## Calculated ionisation energy and electron affinity for films with (110) faces

The table lists the ionisation energy and electron affinity of 9 films with (110) faces, calculated with AM05 in SIESTA 5.4.2. These calculations started from structures that had already been relaxed with PBE.

```
crystal,crystal structure,film,ionisation energy (eV),electron affinity (eV)
MgO(110),zinc blende,4.9 Å,4.88,2.3
Ge(110),diamond,"4.1 Å, H-capped",4.84,3.0
GeSn(110),zinc blende,"6.6 Å, H-capped",4.53,3.5
GePb(110),zinc blende,4.6 Å,4.23,3.8
ZnSe(110),zinc blende,10.1 Å,5.77,3.8
SiO2(110),I-4,18.8 Å,8.14,4.2
InCuSe2(110),I-42d,8.3 Å,4.94,4.2
GaAgSe2(110),I-42d,8.6 Å,5.63,4.2
PtF4(110),Fdd2,6.8 Å,8.10,8.1
```

A higher ionisation energy generally went together with a larger electron affinity. MgO(110) and GePb(110) did not follow this tendency. MgO(110) had the higher ionisation energy of the two (4.88 eV against 4.23 eV), but its electron affinity of 2.3 eV was smaller than the 3.8 eV of GePb(110). The highest ionisation energy was found for SiO2(110), at 8.14 eV. The lowest ionisation energy belonged to GePb(110), at 4.23 eV. The mean ionisation energy was 4.53 eV for the 3 crystals that contain germanium, and 6.24 eV for the rest.